**Table of degree of spin polarisation near the Fermi level, density of states near the Fermi level and net spin moment per atom: crystals of space group P-6m2**

Calculations with LDA in FLEUR give the degree of spin polarisation near the Fermi level, density of states near the Fermi level and net spin moment per atom of the 9 crystals of space group P-6m2 collected in the table. The calculations use structures that had previously been relaxed with PBEsol. Unlike the other columns, the mean atomic mass was not calculated but taken from the formula.

| crystal | mean atomic mass (u) | degree of spin polarisation (%) | DOS within 0.2 eV of the Fermi level (states/eV per atom) | net moment per atom (μB) |
|---|---|---|---|---|
| Co3Rh | 70 | 0.5 | 1.35 | 1.285 |
| Mn2CoRhGe2 | 69 | 7.7 | 0.75 | 0.923 |
| Mn2CoIrGe2 | 84 | 4.6 | 0.76 | 0.907 |
| Mn2CoRuGe2 | 69 | 1.1 | 0.74 | 0.865 |
| Mn2ZnCoGe2 | 63 | 2.1 | 0.65 | 0.842 |
| Mn2CoNiGe2 | 62 | 17.0 | 0.85 | 0.841 |
| Fe2TeSe | 80 | 10.3 | 1.00 | 0.714 |
| Co3Au3Sn2 | 126 | 42.6 | 1.15 | 0.278 |
| CoCu6Pt | 79 | 58.3 | 0.85 | 0.168 |

The degree of spin polarisation near the Fermi level ranges from 0.5 % for Co3Rh to 58.3 % for CoCu6Pt. There is a tendency for degree of spin polarisation near the Fermi level and net spin moment per atom to run in opposite directions: a higher degree of spin polarisation near the Fermi level generally comes with a smaller net spin moment per atom. Compare Mn2CoRhGe2 with Mn2CoRuGe2. The degree of spin polarisation near the Fermi level of Mn2CoRhGe2 is 7.7 %, that of Mn2CoRuGe2 1.1 %, and yet the net spin moment per atom of Mn2CoRhGe2 (0.923 μB) is larger than that of Mn2CoRuGe2 (0.865 μB). The mean degree of spin polarisation near the Fermi level is 6.5 % for the 5 crystals that contain germanium and 27.9 % for the rest of the table.